Table contents: density and volume per atom of 11 crystals that contain vanadium, from RPBE calculations performed with the unnamed code.

| crystal | density (g/cm³) | volume per atom (Å³) |
|---|---|---|
| VBC2 (P6_3mc) | 3.9 | 9.18 |
| NbV2B3 (P-3m1) | 5.8 | 10.84 |
| V2CN (R-3m) | 5.9 | 9.05 |
| NbV2B2C (P-3m1) | 6.0 | 10.51 |
| NbV2BC2 (P3m1) | 6.2 | 10.23 |
| ZrV2 (cubic Laves) | 6.3 | 16.96 |
| NbV2C3 (P-3m1) | 6.4 | 9.92 |
| VCo2Si (Heusler) | 7.0 | 11.66 |
| VMnZn (Ama2) | 7.1 | 13.43 |
| HfV2 (cubic Laves) | 9.3 | 16.75 |
| TaV2 (cubic Laves) | 10.2 | 15.42 |

The volume per atom of ZrV2, 16.96 Å³, is the maximum of the set. The minimum, 9.05 Å³, belongs to V2CN. Crystals with a larger volume per atom tend to have a higher density. For NbV2B3 and NbV2C3 the trend does not hold: NbV2B3 has the larger volume per atom (10.84 Å³, 9.92 Å³ for NbV2C3), and its density of 5.8 g/cm³ is lower than the 6.4 g/cm³ of NbV2C3. Density equals the mean atomic mass divided by the volume per atom. With mass in u and volume in Å³, the quotient is multiplied by 1.6605 to give g/cm³.

With RPBE, volumes come out slightly large and densities correspondingly slightly small.